Calculations with rVV10 in VASP gave the effective hole mass and band gap shown here. The table contains 6 crystals of space group Pm that contain oxygen.

| crystal | hole mass (mₑ) | band gap (eV) |
|---|---|---|
| CdSn5O6 | 1.280 | 0.913 |
| MgGeSn2O4 | 1.170 | 1.005 |
| CrMo3O12 | 1.781 | 1.028 |
| Cr3WO12 | 2.283 | 1.085 |
| Pb4SO3 | 1.493 | 1.314 |
| BiSbAs2O8 | 0.933 | 3.038 |

The largest effective hole mass in the table belongs to Cr3WO12, at 2.283 mₑ. The smallest belongs to BiSbAs2O8, at 0.933 mₑ. Knowing the band gap of a crystal here gives no clear hint about its effective hole mass.